## Density of states near the Fermi level and work function of films with (001) faces

I calculated the density of states near the Fermi level and work function of 8 films with (001) faces with optB88-vdW, running SIESTA, and set out the values in the table below. The crystal structures used here had previously been relaxed with PBE.

| crystal | crystal structure | film | DOS within 0.2 eV of the Fermi level (states/eV per atom) | work function (eV) |
|---|---|---|---|---|
| W5Mo2(001) | C2/m | 5.3 Å | 1.13 | 3.5 |
| MnCrAlSb(001) | P2_1 | 5.0 Å | 0.88 | 4.2 |
| Cd2Ni3Sn2(001) | C2/m | 9.8 Å | 0.71 | 4.2 |
| MoSiGe(001) | Cmcm | 7.0 Å | 0.70 | 4.3 |
| CoNiSiGe(001) | P2_1/m | 5.9 Å | 0.67 | 4.4 |
| ReTe2(001) | Pa-3 | 6.5 Å | 0.60 | 4.1 |
| HfN(001) | rock salt | 15.9 Å | 0.32 | 2.3 |
| GaAu(001) | Pnma | 12.9 Å | 0.31 | 4.4 |

I have looked for a pattern linking work function and density of states near the Fermi level in these data and found none that is clear.